# Computed mean nearest-neighbour distance and formation energy for a set of crystals of four elements

We compute the mean nearest-neighbour distance and formation energy of 12 crystals of four elements with PET-MAD-S 1.6, using UPET, and collect the results in the table below. We derive the mean atomic mass from each formula, independently of the calculations.

| crystal | mean atomic mass (u) | mean nearest-neighbour distance (Å) | formation energy (eV/atom) |
|---|---|---|---|
| KNaHgTe2 (P-4m2) | 104 | 3.0930 | -0.59 |
| Li2La2Si2Ge (Cmc2_1) | 60 | 2.7258 | -0.71 |
| BaCaCl2F2 (Imma) | 48 | 2.6446 | -3.56 |
| CdHgSeS (P222) | 106 | 2.5907 | -0.51 |
| TaWMo3P5 (P3m1) | 81 | 2.4639 | -0.69 |
| GaInAsP (Pm) | 73 | 2.4516 | -0.40 |
| Na2SrSiS4 (P-42c) | 36 | 2.4319 | -1.41 |
| Al2Ga2As3P (Fmm2) | 56 | 2.4091 | -0.55 |
| Si2Sn2Se7S (P1) | 73 | 2.2915 | -0.48 |
| ZrHfN2F2 (P-4m2) | 56 | 2.2269 | -2.61 |
| Sc2GaIn3N6 (Cm) | 49 | 2.1995 | -0.69 |
| ZrHfW2C2 (P3m1) | 110 | 2.1862 | -0.45 |

In this set, the formation energy does not follow the mean nearest-neighbour distance in any evident way.